### Crystals of two elements and their formation energy and density

This table covers formation energy and density for 16 crystals of two elements. The numbers come from calculations. They were run in MACE with MACE-MPA-0.

| crystal | formation energy (eV/atom) | density (g/cm³) |
|---|---|---|
| AuSn (CsCl type) | −0.058 | 11.6 |
| NiCu (CsCl type) | 0.092 | 8.8 |
| NiCu3 (Cu3Au type) | 0.013 | 8.8 |
| Nb4C3 (R-3m) | −0.534 | 7.7 |
| AlCo3 (P-6m2) | −0.071 | 7.2 |
| Nb3Al (Pm-3n) | −0.208 | 7.2 |
| Cr2N (P-31m) | −0.423 | 7.0 |
| ZrV3 (Fm-3m) | 0.214 | 6.5 |
| Si5Pb3 (R3m) | 0.356 | 5.7 |
| CoSi2 (P6/mmm) | 0.287 | 5.3 |
| Si3Sb4 (Fd-3m) | 0.320 | 5.1 |
| Mg2Bi (antifluorite) | −0.050 | 4.7 |
| MoP4 (C2/c) | −0.328 | 4.6 |
| Si3Ge5 (Cm) | 0.087 | 4.0 |
| SiC (P3m1) | −0.277 | 3.1 |
| Si11Ge (P3m1) | 0.004 | 2.6 |

AuSn has the highest density in the table, at 11.6 g/cm³. Si11Ge has the lowest, at 2.6 g/cm³. There is no clear trend between the density and the formation energy. High and low values are mixed. Consider the crystals that contain silicon. There are 6 of them. On average their density is 4.3 g/cm³, against 7.4 g/cm³ for the others.